Calculated density, density of states near the Fermi level, mean nearest-neighbour distance and formation energy for crystals of four elements

We calculated the density, density of states near the Fermi level, mean nearest-neighbour distance and formation energy for 10 crystals of four elements, using PBEsol in VASP, and collected the results in the table that follows.

```
crystal             density (g/cm³)  DOS within 0.2 eV of the Fermi level (states/eV per atom)  mean nearest-neighbour distance (Å)  formation energy (eV/atom)
Zn3AlAs2P (P-6m2)               5.0                                                        0.3                                2.439                       −0.02
SrTaZn4Sb4 (P2/m)               7.6                                                        0.4                                2.753                       −0.09
In2GeTe2S2 (I-4m2)              5.9                                                        0.3                                2.661                       −0.19
ZrRuWN3 (P-6)                  10.4                                                        0.7                                2.107                       −0.36
ScInGeO (R-3m)                  5.6                                                        0.3                                2.330                       −1.09
CdSn4Te3S2 (I4mm)               6.2                                                        0.2                                2.868                       −0.31
ZrHfVN3 (I4mm)                  9.3                                                        0.5                                2.146                       −1.66
MgNiPBr (Pmm2)                  3.7                                                        0.7                                2.311                       −0.37
MgHgTeSe (P4/mmm)               7.3                                                        0.3                                2.878                       −0.52
Al3Sb2As4P (Imm2)               4.2                                                        0.4                                2.502                       −0.01
```

Looking across the table, a higher density of states near the Fermi level tends to come with a smaller mean nearest-neighbour distance. The tendency does not hold for every pair. SrTaZn4Sb4 has the higher density of states near the Fermi level (0.4 states/eV per atom against 0.3 states/eV per atom for Zn3AlAs2P), yet its mean nearest-neighbour distance of 2.753 Å is larger than that of Zn3AlAs2P, at 2.439 Å. Another exception shows up when you put Al3Sb2As4P next to ScInGeO. The density of states near the Fermi level of Al3Sb2As4P is higher, 0.4 states/eV per atom to 0.3 states/eV per atom, while its mean nearest-neighbour distance is larger, 2.502 Å to 2.330 Å. MgHgTeSe comes out with the largest mean nearest-neighbour distance in the table, 2.878 Å, while ZrRuWN3 has the smallest, 2.107 Å.